**Mean nearest-neighbour distance and density of crystals that contain zinc**

For 11 crystals that contain zinc, mean nearest-neighbour distance and density were computed. The method was SevenNet-0, and the program was SevenNet 0.13.0. The table shows the results. The mean atomic mass follows directly from the formula. It was not calculated.

| crystal | structure | mean nearest-neighbour distance (Å) | density (g/cm³) | mean atomic mass (u) |
|---|---|---|---|---|
| Zn2Cd3Se5 | R3m | 2.58 | 5.24 | 86.28 |
| Zn3CdSe4 | Pmm2 | 2.51 | 5.16 | 78.05 |
| Zn3Se2S | P3m1 | 2.42 | 4.76 | 64.36 |
| KYZn6P5 | I4mm | 2.56 | 4.32 | 51.93 |
| Mn3Zn2Cr3C2 | P-4m2 | 2.08 | 6.84 | 47.56 |
| MgZnGaCuS4 | I-4 | 2.35 | 3.58 | 43.90 |
| Sc2Zn2CdO6 | R3m | 2.05 | 4.87 | 39.01 |
| MgZnGe2O4 | P3m1 | 2.03 | 4.39 | 37.37 |
| Mg3Zn5O8 | Pm | 2.00 | 4.44 | 32.99 |
| Mg2ZnCuO4 | P-6m2 | 2.04 | 4.38 | 30.19 |
| CaZnSi2O6 | C2/c | 1.75 | 3.70 | 25.76 |

Zn2Cd3Se5 has the largest mean nearest-neighbour distance in the table, 2.58 Å. The smallest mean nearest-neighbour distance belongs to CaZnSi2O6, with 1.75 Å. Where the mean atomic mass is higher, the mean nearest-neighbour distance is mostly larger too. Zn3CdSe4 does not follow this. Its mean atomic mass is higher than that of KYZn6P5, 78.05 u against 51.93 u. Yet its mean nearest-neighbour distance is smaller: 2.51 Å against 2.56 Å.